Density of states near the Fermi level, change in volume per atom and distance to the site's neighbours of point defects in crystals that contain phosphorus

The following 14 point defects in crystals that contain phosphorus are listed with their density of states near the Fermi level, change in volume per atom and distance to the site's neighbours, as calculated in VASP with PBEsol.

```
crystal,crystal structure,defect,DOS within 0.4 eV of the Fermi level (states/eV per atom),change in volume (%),mean distance to neighbours (Å)
B8PN7,Pm,12.5% Si,0.09,7.05,1.7536
B4PN3,Pmm2,"Si-doped, cell of 32 atoms",0.04,-0.17,1.9076
Al3Ga3PN5,P3m1,"C-doped, cell of 36 atoms",0.04,0.10,1.9350
ZnSiP2,R3m,"O-doped, cell of 28 atoms",0.14,-3.34,2.0473
Al2Ga2PN3,P3m1,"Se-doped, cell of 32 atoms",0.09,1.48,2.3840
MoP,P6_3/mmc,25% S,0.44,0.02,2.4387
InBP2,R3m,"Hg-doped, cell of 28 atoms",0.17,-1.44,2.4580
Ba2Cu2SbP,P-6m2,"Sn-doped, cell of 24 atoms",0.27,0.48,2.5161
Ga4Sb3P,P-43m,8.33% Se,0.18,-0.28,2.5799
LaRu2P2,I4/mmm,"Sb-doped, cell of 25 atoms",0.50,2.46,2.5856
Ga2SbP,R3m,12.5% Cd,0.15,1.38,2.6166
TaNbP2,Pmm2,"Bi-doped, cell of 32 atoms",0.35,2.81,2.7069
Ca2Cu6P5,I4/mmm,10% Te,0.31,6.93,2.7149
InPt5P,P4/mmm,"Zn-doped, cell of 28 atoms",0.25,-1.23,2.7925
```

The largest distance to the site's neighbours belongs to Zn-doped InPt5P, at 2.7925 Å. The smallest belongs to B8PN7 with 12.5% Si, at 1.7536 Å. Density of states near the Fermi level and distance to the site's neighbours tend to rise together: where density of states near the Fermi level is higher, distance to the site's neighbours is mostly larger.

Against the tendency: density of states near the Fermi level 0.44 states/eV per atom for MoP with 25% S and 0.15 states/eV per atom for Ga2SbP with 12.5% Cd, distance to the site's neighbours 2.4387 Å and 2.6166 Å. The distance to the site's neighbours of MoP with 25% S is thus smaller despite its higher density of states near the Fermi level. The mean distance to the site's neighbours is 1.9950 Å among the 4 crystals that contain nitrogen and 2.5457 Å among the others.